### Project table of films that contain silicon with mean nearest-neighbour distance and surface energy

What follows are 9 films that contain silicon with their mean nearest-neighbour distance and surface energy. Every value comes from our own MACE-MPA-0 calculations in MACE 0.3.16.

```
crystal          crystal structure    film  mean nearest-neighbour distance (Å)  surface energy (J/m²)
TiNiSi(100)                   Pnma   6.2 Å                                 2.35                  2.621
W2MoSi6(110)                  Fmmm   3.9 Å                                 2.39                  2.183
CoNiSi2(100)                  P2_1  13.4 Å                                 2.29                  1.956
CoSi2(111)                fluorite  18.6 Å                                 2.31                  1.507
HfNiSi2(100)                Pmn2_1   5.7 Å                                 2.43                  1.495
CoPtSi2(001)                  P2_1   9.4 Å                                 2.33                  1.254
HfTiSi2Ge2(100)                 C2   4.3 Å                                 2.59                  1.212
FeSi2(111)                fluorite  12.4 Å                                 2.29                  1.172
CoAuSiGe(100)               Pmn2_1   5.4 Å                                 2.33                  0.955
```

In this table, the surface energy and the mean nearest-neighbour distance show no clear relation to each other.